### Calculated shear modulus, longitudinal speed of sound and Poisson's ratio of crystals that contain antimony

For 12 crystals that contain antimony, we calculated the shear modulus, longitudinal speed of sound and Poisson's ratio with PET-OMat-S+D3(BJ), using UPET, and the results are collected in the table below.

| crystal | shear modulus (GPa) | longitudinal speed of sound (km/s) | Poisson's ratio |
|---|---|---|---|
| Al2InSbAs2 (Imm2) | 28 | 4.6 | 0.297 |
| Al3In2SbAs4 (R3m) | 30 | 4.6 | 0.285 |
| Al4Sb2AsP (I-42m) | 34 | 5.4 | 0.278 |
| Al3InSbAsP2 (Pm) | 34 | 5.4 | 0.281 |
| AlGaInSbAs2 (Pm) | 29 | 4.4 | 0.280 |
| GaAlSb2 (Cm) | 29 | 4.3 | 0.255 |
| AlIn3Sb3P (R3m) | 23 | 3.9 | 0.296 |
| AlIn3Sb3As (R3m) | 22 | 3.8 | 0.301 |
| CrSbO4 (Cmcm) | 38 | 5.1 | 0.301 |
| Cs5Sr2BiSb2 (I4mm) | 8 | 2.5 | 0.272 |
| CsHgSb (P6_3/mmc) | 13 | 2.5 | 0.248 |
| Sr3SbCl3 (Pm-3m) | 19 | 4.0 | 0.236 |

Of all the entries, CrSbO4 reaches the highest shear modulus, 38 GPa, whereas Cs5Sr2BiSb2 shows the lowest, 8 GPa. In general, the longitudinal speed of sound is higher where the shear modulus is higher, although the trend is not strict. An exception is AlGaInSbAs2: its shear modulus is higher than that of Al2InSbAs2 (29 GPa against 28 GPa), yet its longitudinal speed of sound is lower (4.4 km/s against 4.6 km/s). The 8 crystals that contain aluminium have a mean shear modulus of 29 GPa, while the others average 20 GPa.